Crystals that contain sulfur, with minimum direct gaps

Calculated minimum direct gaps are tabulated for 8 crystals that contain sulfur. Calculations were done with PBE in FLEUR. Structures were relaxed beforehand with rev-vdW-DF2, not with the method used here. Mean atomic masses are taken from the formulas, not from the calculations.

```json
[
  {"crystal": "Sn2SeS (P2_1/m)", "minimum direct gap (eV)": 0.83, "mean atomic mass (u)": 87},
  {"crystal": "Ge4TeSe2S (Pm)", "minimum direct gap (eV)": 0.68, "mean atomic mass (u)": 76},
  {"crystal": "Ge4SnTe4S (R3m)", "minimum direct gap (eV)": 0.58, "mean atomic mass (u)": 95},
  {"crystal": "SnPbSeS (Amm2)", "minimum direct gap (eV)": 0.68, "mean atomic mass (u)": 109},
  {"crystal": "Sc2Ge2S5 (P-3m1)", "minimum direct gap (eV)": 0.92, "mean atomic mass (u)": 44},
  {"crystal": "GePbSeS (Pmn2_1)", "minimum direct gap (eV)": 0.46, "mean atomic mass (u)": 98},
  {"crystal": "GeSnSeS (Pmn2_1)", "minimum direct gap (eV)": 1.10, "mean atomic mass (u)": 76},
  {"crystal": "MoS2 (P6_3/mmc)", "minimum direct gap (eV)": 1.66, "mean atomic mass (u)": 53}
]
```

The minimum direct gap ranges from 0.46 eV for GePbSeS to 1.66 eV for MoS2. A larger minimum direct gap mostly goes with a lower mean atomic mass here. Against this trend, the mean atomic mass of Sn2SeS (87 u) is higher than that of Ge4TeSe2S (76 u), even though the minimum direct gap of Sn2SeS (0.83 eV) is larger than that of Ge4TeSe2S (0.68 eV).